The table lists the maximum atomic spin moment and effective hole mass of 8 crystals that contain oxygen, as calculated with mBJ in VASP. The crystal structures had been relaxed with r2SCAN before these calculations.

| crystal | structure | max. spin moment of an atom (μB) | hole mass (mₑ) |
|---|---|---|---|
| MnSO4 | Cmcm | 4.63 | 1.7 |
| MnGeO3 | R3c | 4.54 | 4.8 |
| TaFePb2O6 | C2/m | 4.17 | 0.6 |
| MgCr2O4 | I4_1/amd | 2.74 | 2.5 |
| NaY2FeO6 | R-3 | 2.48 | 1.2 |
| GeNi2O4 | spinel | 1.78 | 1.9 |
| CaMgNi4O8 | I-4 | 1.07 | 2.1 |
| MgNi2O4 | I4_1/a | 1.04 | 1.9 |

Among the listed crystals, the maximum atomic spin moment is largest for MnSO4, at 4.63 μB, and smallest for MgNi2O4, at 1.04 μB. No clear relation between maximum atomic spin moment and effective hole mass is seen in this table. The maximum atomic spin moment of MnSO4, 4.63 μB, is close to that of MnGeO3, 4.54 μB. The effective hole mass, however, is 1.7 mₑ for MnSO4 and 4.8 mₑ for MnGeO3. The 3 crystals that contain nickel have a mean maximum atomic spin moment of 1.30 μB, the others one of 3.71 μB.